Computed band gap and mean nearest-neighbour distance for crystals of three elements

We calculated the band gap and mean nearest-neighbour distance of 10 crystals of three elements with LDA, using GPAW, and list them in the following table.

```
crystal          structure  band gap (eV)  mean nearest-neighbour distance (Å)
BaFe2P2             I4/mmm          0.000                                 2.39
Tl4Bi3Sb            I4/mmm          0.000                                 3.30
AuHgPd2            Heusler          0.000                                 2.75
LaIr3Si2            P6/mmm          0.000                                 2.56
LiWO3     cubic perovskite          0.000                                 2.07
ZnSnSe2                R3m          0.247                                 2.52
Ga2AsBr             Pmn2_1          0.738                                 2.45
Ge3Sn3N8                Pm          0.890                                 1.90
TiSiO4               I-4m2          2.167                                 1.79
Ga3AlN4               P3m1          2.443                                 1.92
```

A larger mean nearest-neighbour distance mostly goes with a smaller band gap, though not in every case. Exceptions exist. One is ZnSnSe2, whose mean nearest-neighbour distance of 2.52 Å is larger than the 2.07 Å of LiWO3, while its band gap of 0.247 eV is larger than the 0.000 eV of LiWO3. Ge3Sn3N8 and Ga3AlN4 nearly match in mean nearest-neighbour distance (1.90 Å, 1.92 Å) but not in band gap (0.890 eV, 2.443 eV). Band gaps calculated with LDA are usually smaller than measured ones.